Films with (100) faces: work function, mean nearest-neighbour distance and density of states near the Fermi level

Listed are 13 films with (100) faces with their work function, mean nearest-neighbour distance and density of states near the Fermi level, as calculated with PBEsol in Quantum ESPRESSO 7.5.

| crystal | crystal structure | film | work function (eV) | mean nearest-neighbour distance (Å) | DOS within 0.2 eV of the Fermi level (states/eV per atom) |
|---|---|---|---|---|---|
| WSiGe(100) | I4mm | 4.9 Å | 4.9 | 2.51 | 0.5 |
| Al4Ni3Pt(100) | Cmmm | 11.6 Å | 4.4 | 2.47 | 0.5 |
| Nb2GeAsP2(100) | – | 8 Å, Ge at the surface | 4.0 | 2.41 | 0.5 |
| NiGe(100) | – | 8 Å, Ge at the surface | 4.7 | 2.35 | 0.6 |
| LaIr2Si2(100) | P4/nmm | 6.3 Å | 4.0 | 2.52 | 0.6 |
| LaNiPtSi2(100) | I4mm | 8.3 Å | 4.2 | 2.48 | 0.6 |
| BaCoNiAs2(100) | I-4m2 | 5.9 Å | 3.2 | 2.45 | 0.6 |
| ZrAl3(100) | I4/mmm | 4.0 Å | 4.0 | 2.73 | 0.7 |
| Ca3Au(100) | Pnma | 3.9 Å | 2.7 | 3.04 | 0.7 |
| PdF2(100) | P4_2/mnm | 4.8 Å | 6.5 | 2.10 | 0.9 |
| NiCu(100) | C2/m | 12.1 Å | 5.2 | 2.43 | 1.1 |
| Ba2Ca5(100) | C2/m | 13.1 Å | 2.7 | 3.82 | 1.5 |
| WMo(100) | Cmmm | 4.7 Å | 4.2 | 2.64 | 2.0 |

Where the work function is larger, the mean nearest-neighbour distance is mostly smaller. One exception is WSiGe(100) compared with Nb2GeAsP2(100): its work function is larger (4.9 eV against 4.0 eV), but its mean nearest-neighbour distance is larger (2.51 Å against 2.41 Å).